## Calculated work function, surface energy and mean nearest-neighbour distance of films with (110) faces that contain aluminium

For 8 films with (110) faces that contain aluminium, the work function, surface energy and mean nearest-neighbour distance were computed with PBE using CP2K, and the results are given in the table.

| crystal | crystal structure | film | work function (eV) | surface energy (J/m²) | mean nearest-neighbour distance (Å) |
|---|---|---|---|---|---|
| Al2NiCu(110) | P4/mmm | 8.2 Å | 4.7 | 1.3 | 2.4937 |
| TiAlCoRh(110) | P4mm | 6.4 Å | 4.6 | 1.7 | 2.4974 |
| AlNiPdBi(110) | Pmn2_1 | 10.5 Å | 4.3 | 0.8 | 2.5417 |
| Al4Ni(110) | I4/m | 4.3 Å | 4.4 | 1.2 | 2.5480 |
| LuAlNiRe(110) | F-43m | 4.4 Å | 2.9 | 1.1 | 2.5550 |
| AlRu(110) | CsCl type | 8.4 Å | 4.8 | 2.2 | 2.5925 |
| GaAlAs2(110) | P4/mmm | 8.0 Å | 4.8 | 0.4 | 2.6332 |
| TiAl(110) | P4/mmm | 14.0 Å | 4.2 | 1.7 | 2.8021 |

For the crystals listed, the mean nearest-neighbour distance varies without any clear dependence on the work function. The largest mean nearest-neighbour distance belongs to TiAl(110) (2.8021 Å), the smallest to Al2NiCu(110) (2.4937 Å).